Density of states near the Fermi level and defect formation energy of point defects in crystals that contain platinum

Below are the density of states near the Fermi level and defect formation energy for 16 point defects in crystals that contain platinum. All values were calculated with PBE using CP2K 2026.2.

| crystal | crystal structure | defect | DOS within 0.4 eV of the Fermi level (states/eV per atom) | defect formation energy (eV) |
|---|---|---|---|---|
| Al3CuPt | P-3m1 | Pt interstitial, cell of 31 atoms | 0.21 | -1.611 |
| PdPtGe | Pm | Pt vacancy (site 1 of 3), cell of 26 atoms | 0.25 | 0.363 |
| PdPtSi2 | Pmc2_1 | B interstitial, cell of 33 atoms | 0.29 | 2.644 |
| Zn2Pt | antifluorite | N interstitial, cell of 25 atoms | 0.30 | 2.269 |
| Pd3PtGe4 | Pm | Ge-on-Pt antisite, cell of 32 atoms | 0.34 | 2.447 |
| Zn2Cd4PdPt | Pmm2 | Cd vacancy (site 1 of 4), cell of 31 atoms | 0.35 | 0.566 |
| Li4Ga2PdPt | R3m | Ga vacancy (8-fold site), cell of 31 atoms | 0.35 | 1.826 |
| CdPt2Sn | P-6m2 | Sn interstitial, cell of 33 atoms | 0.36 | 0.554 |
| Pt4SiGe | Cmmm | Pt-on-Si antisite, cell of 24 atoms | 0.40 | 3.166 |
| PtTe2 | CdI2 type | Te vacancy, cell of 26 atoms | 0.41 | 1.087 |
| Pt2SnTe6 | P-3m1 | Sn-on-Pt antisite, cell of 36 atoms | 0.42 | 0.962 |
| PtOsO4 | Cmmm | O interstitial, cell of 25 atoms | 0.50 | 2.432 |
| PtSb | NiAs type | Sb interstitial, cell of 33 atoms | 0.50 | 4.237 |
| ScPt3 | Cu3Au type | N interstitial, cell of 33 atoms | 0.50 | 2.166 |
| PtTe | R-3m | Te vacancy, −1% biaxial strain in the (0001) plane, cell of 27 atoms | 0.52 | 1.806 |
| SrPt2 | cubic Laves | O interstitial, cell of 25 atoms | 0.55 | -0.267 |

The defect formation energy ranges from -1.611 eV for the Pt interstitial in Al3CuPt to 4.237 eV for the Sb interstitial in PtSb. No clear connection between defect formation energy and density of states near the Fermi level appears among the crystals listed. Although the Ge-on-Pt antisite in Pd3PtGe4 and the O interstitial in PtOsO4 match closely in defect formation energy, at 2.447 eV and 2.432 eV, their density of states near the Fermi level is clearly different, 0.34 states/eV per atom against 0.50 states/eV per atom.

Each defect is neutral, and its energy is counted for atoms exchanged with the pure elements.